The formation energy, band gap on the k-point mesh and net spin moment per atom of crystals of three elements

We calculated the formation energy, band gap on the k-point mesh and net spin moment per atom of 11 crystals of three elements with PBE+U in VASP. The table reports the results. A gap below 0.1 eV counts as zero. The mean atomic mass is not a result of the calculations. It follows directly from the formula.

```
crystal    structure  mean atomic mass (u)  formation energy (eV/atom)  gap on the k-point mesh (eV)  net moment per atom (μB)
Gd3Au7Pt4       Pnnm                 187.9                       -0.56                           0.0                      1.54
Ga2NiO4         Imma                  37.4                       -2.01                           1.5                      0.00
Gd2Ag2Ge3     P2_1/m                 106.9                       -0.52                           0.0                      0.00
GdAgCl4         Pbcn                  67.8                       -2.07                           2.9                      1.17
Ni6OF11         Amm2                  32.1                       -2.19                           1.0                      0.06
KCoF4           Amm2                  29.0                       -2.52                           1.5                      0.22
Cr2SnO4         Ama2                  41.0                       -1.75                           0.6                      0.86
GdIn2Cu9      P4/mbm                  79.9                       -0.13                           0.0                      0.00
Ca3V2O8         C2/m                  26.9                       -2.99                           3.5                      0.00
V4Cu2O9        P-3c1                  31.7                       -2.02                           0.0                      0.27
Ba2V2O7         Cmcm                  44.4                       -2.77                           1.4                      0.00
```

The formation energy mostly falls as the band gap on the k-point mesh rises. GdAgCl4 and Ba2V2O7 form an exception. The band gap on the k-point mesh of GdAgCl4 (2.9 eV) is larger than that of Ba2V2O7 (1.4 eV). Even so, the formation energy of GdAgCl4 (-2.07 eV/atom) is higher than that of Ba2V2O7 (-2.77 eV/atom).